**Data set: substitution energy and maximum atomic spin moment of point defects in crystals that contain oxygen**

This data set lists the substitution energy and maximum atomic spin moment of 6 point defects in crystals that contain oxygen, all calculated with PBE+D3(BJ) in the unnamed code.

```
crystal,crystal structure,defect,substitution energy (eV),max. spin moment of an atom (μB)
VWO4,P-6m2,"P-doped, cell of 24 atoms",4.19,0.41
CdSn2O3,C2/m,"N-doped, cell of 36 atoms",3.58,0.11
MgSnO2,Pm,"In-doped, cell of 24 atoms",3.54,0.08
AsPO4,Pnma,"Ge-doped, cell of 48 atoms",4.40,0.53
SnO,P4/nmm,"Cu-doped, −0.75% biaxial strain in the (001) plane, cell of 32 atoms",2.24,0.47
MgZnH4O4,C2/m,"Cu-doped, cell of 40 atoms",5.45,0.64
```

Among the crystals listed, the highest substitution energy belongs to Cu-doped MgZnH4O4 (5.45 eV) and the lowest substitution energy to Cu-doped SnO (2.24 eV). As a rule, though not without exceptions, the crystals whose maximum atomic spin moment is larger are also those whose substitution energy is higher. An example that runs the other way is Cu-doped SnO, whose maximum atomic spin moment of 0.47 μB is larger than the 0.11 μB of N-doped CdSn2O3, while its substitution energy, 2.24 eV, is lower than the 3.58 eV found for N-doped CdSn2O3.

The energies listed for the defects assume that the defects are neutral and that atoms are exchanged with the pure elements.